# Computed mean nearest-neighbour distance, density of states near the Fermi level and work function for films that contain nickel

Using VASP at the PBEsol level, we calculated the mean nearest-neighbour distance, density of states near the Fermi level and work function of 9 films that contain nickel. The table summarizes the results.

```
crystal          crystal structure                     film  mean nearest-neighbour distance (Å)  DOS within 0.2 eV of the Fermi level (states/eV per atom)  work function (eV)
ZrNi(010)                        –  15 Å, Zr at the surface                                2.607                                                      0.885                 3.6
Ni4Te3Se(10-10)                  –  14 Å, Se at the surface                                2.553                                                      0.628                 5.1
Zr2TiNi3(010)                    –  15 Å, Ti at the surface                                2.551                                                      1.030                 4.1
AlGaNi2(110)                     –   8 Å, Ga at the surface                                2.435                                                      0.521                 4.8
AlNi(100)                     C2/m                    5.3 Å                                2.428                                                      0.701                 4.5
MnAlNi2(110)                     –   8 Å, Mn at the surface                                2.420                                                      0.628                 4.8
MnFeNi(100)                   I4mm                    3.6 Å                                2.369                                                      1.283                 4.3
GaNi2As(010)                Pmc2_1                   17.0 Å                                2.316                                                      0.375                 4.6
Ni2PdIrSi4(010)                  –  12 Å, Ir at the surface                                2.303                                                      0.392                 4.8
```

The density of states near the Fermi level spans from 0.375 states/eV per atom for GaNi2As(010) to 1.283 states/eV per atom for MnFeNi(100). A higher density of states near the Fermi level mostly goes with a smaller work function. The trend does not hold for Ni4Te3Se(10-10) and GaNi2As(010). Although the density of states near the Fermi level of Ni4Te3Se(10-10) is higher (0.628 states/eV per atom versus 0.375 states/eV per atom), its work function, 5.1 eV, is larger than that of GaNi2As(010), 4.6 eV. MnFeNi(100) and ZrNi(010) break the trend as well: the density of states near the Fermi level of MnFeNi(100) is higher (1.283 states/eV per atom against 0.885 states/eV per atom), while its work function is larger (4.3 eV against 3.6 eV).